For 17 crystals of four elements, maximum atomic spin moments were calculated with LDA using SIESTA. The results are given below. Relaxation of the structures had been done separately with r2SCAN. The mean atomic mass is not a calculated result. It follows from the chemical formula.

| crystal | mean atomic mass (u) | max. spin moment of an atom (μB) |
|---|---|---|
| KBaTi2O6 (Fm-3m) | 37 | 0.0 |
| AlFe2BiO6 (R3) | 44 | 3.6 |
| Li3PdRu3O8 (R-3m) | 37 | 0.9 |
| HfVW2Si4 (Pm) | 89 | 0.5 |
| Cs2TlMoF6 (Fm-3m) | 68 | 2.5 |
| MnCu2GeS4 (Pmn2_1) | 48 | 4.2 |
| CoNiCu4Ag2 (Pm) | 73 | 1.6 |
| Hf2CoNi3Si4 (C222) | 70 | 0.4 |
| Ti3CrAlN5 (Cm) | 29 | 1.6 |
| Ba2SrFe3O9 (P-3m1) | 45 | 2.8 |
| Sr2NiWO6 (I4/m) | 51 | 1.5 |
| Sr2CoWO6 (I4/m) | 51 | 2.5 |
| Mn4Hg2TeSe5 (P3m1) | 95 | 4.6 |
| Mn3Fe3Sb2P (P-6) | 67 | 2.9 |
| Li3Fe3PdO8 (R-3m) | 28 | 3.7 |
| Li3PdOs3O8 (R-3m) | 55 | 0.9 |
| Li4CrFe3O8 (P2/m) | 23 | 3.7 |

In this table, maximum atomic spin moment and mean atomic mass appear unrelated. Separating the 3 crystals that contain manganese from the others gives mean maximum atomic spin moments of 3.9 μB and 1.9 μB, respectively. Of all entries, Mn4Hg2TeSe5 shows the largest maximum atomic spin moment (4.6 μB) and KBaTi2O6 the smallest (0.0 μB).

Calculations of this type leave open whether these crystals can all be made. Some of them have so far existed only on paper.